I ran r2SCANh calculations in VASP 6.6.1 for 6 crystals of space group P4mm, and the table gives the band gaps that came out of them. Before these calculations, I relaxed the crystal structures with LDA. The mean atomic mass is not a result of the calculations. It follows from the formula.

```
crystal,band gap (eV),mean atomic mass (u)
MgSnO3,2.8,38.2
MgHfO3,3.4,50.2
MgZrO3,3.5,32.7
Sr2HfTiO6,4.0,49.8
MgTiO3,4.4,24.0
Sr2TiSnO6,4.5,43.8
```

I find the largest band gap for Sr2TiSnO6, 4.5 eV, and the smallest for MgSnO3, 2.8 eV. The band gap and the mean atomic mass do not appear to be related in any clear way here.

The series MgTiO3 4.4 eV, MgZrO3 3.5 eV, MgHfO3 3.4 eV differs in a single element, taken from successive rows of one group, and the band gap shrinks from each member to the next. Of the crystals in the table, 3 contain titanium. Their mean band gap is 4.3 eV, while the others average 3.2 eV.